## Table of density, volume per atom, formation energy and density of states near the Fermi level: crystals that contain germanium

Below are 12 crystals that contain germanium. Their density, volume per atom, formation energy and density of states near the Fermi level come from PBE calculations run in VASP.

| crystal | structure | density (g/cm³) | volume per atom (Å³) | formation energy (eV/atom) | DOS within 0.2 eV of the Fermi level (states/eV per atom) |
|---|---|---|---|---|---|
| Si4Ge5Sn | R3m | 4.22 | 23.4 | 0.066 | 0.1 |
| GeSn3C6 | Cm | 4.94 | 16.8 | 0.762 | 0.2 |
| ZrSi2Ge2C | P3m1 | 5.01 | 16.8 | 0.153 | 0.5 |
| Ti5NiGeSn | Amm2 | 6.15 | 16.5 | -0.322 | 1.1 |
| Zn5Ge | R32 | 6.46 | 17.1 | 0.098 | 0.2 |
| HfTiSi3Ge | C2 | 6.75 | 15.7 | -0.468 | 0.4 |
| Mo3Ge2PbC2 | Cmm2 | 7.28 | 19.0 | 0.660 | 0.7 |
| Co2NiGe6 | P-3m1 | 7.35 | 15.4 | -0.156 | 0.4 |
| Cu6GeSn | Pmm2 | 8.61 | 13.8 | 0.010 | 0.3 |
| Ni2Ru2SiGe | P-6m2 | 9.25 | 12.6 | -0.272 | 0.8 |
| Ta3Si4Ge2 | C2 | 9.69 | 15.2 | -0.367 | 0.4 |
| CoPtSiGe | P2_1/m | 10.34 | 14.2 | -0.510 | 0.2 |

The highest density in the set belongs to CoPtSiGe at 10.34 g/cm³, the lowest to Si4Ge5Sn at 4.22 g/cm³. On the whole, the density falls as the volume per atom rises: where the volume per atom is larger, the density tends to be lower. One case against the tendency: Mo3Ge2PbC2 has a volume per atom of 19.0 Å³ and Ti5NiGeSn one of 16.5 Å³, but the density of Mo3Ge2PbC2 (7.28 g/cm³) is higher than that of Ti5NiGeSn (6.15 g/cm³). Why is Mo3Ge2PbC2 denser than Ti5NiGeSn when each of its atoms takes up more room? Its mean atomic mass is 83.0 u, compared with 61.2 u for Ti5NiGeSn. Since density is mean atomic mass over volume per atom, this difference in mass decides the matter. The 3 crystals that contain carbon have a mean density of 5.74 g/cm³, the others one of 7.65 g/cm³. Compared with measurement, PBE usually overestimates volumes slightly and so underestimates densities slightly. Calculations of this kind do not show whether all of these crystals can be made. Some of them exist only on paper.